### Volume per atom and density of crystals with the antifluorite structure

For 14 crystals with the antifluorite structure, we calculated the volume per atom and density using PBE as implemented in VASP, and the results are collected here. We list the mean atomic mass for reference. It follows from the formula.

```
crystal	volume per atom (Å³)	mean atomic mass (u)	density (g/cm³)
Hg2Sn	29.8	173.3	9.7
Ag2Ru	20.1	105.6	8.7
Ag2Te	25.5	114.4	7.5
Cu2Te	19.6	84.9	7.2
Cu2O	11.5	47.7	6.9
V2Ni	14.5	53.5	6.1
Ti2Ni	16.6	51.5	5.1
Al2Mo	18.8	50.0	4.4
Al2Sn	25.1	57.6	3.8
Mg2Ni	19.3	35.8	3.1
Be2C	6.8	10.0	2.5
K2O	22.7	31.4	2.3
Be2Si	12.3	15.4	2.1
Li2O	8.2	10.0	2.0
```

- The volume per atom is largest for Hg2Sn (29.8 Å³) and smallest for Be2C (6.8 Å³).
- As a general tendency, the volume per atom is larger in crystals whose mean atomic mass is higher.
- An exception appears for V2Ni and K2O, where V2Ni has the higher mean atomic mass (53.5 u against 31.4 u) but a smaller volume per atom (14.5 Å³ against 22.7 Å³).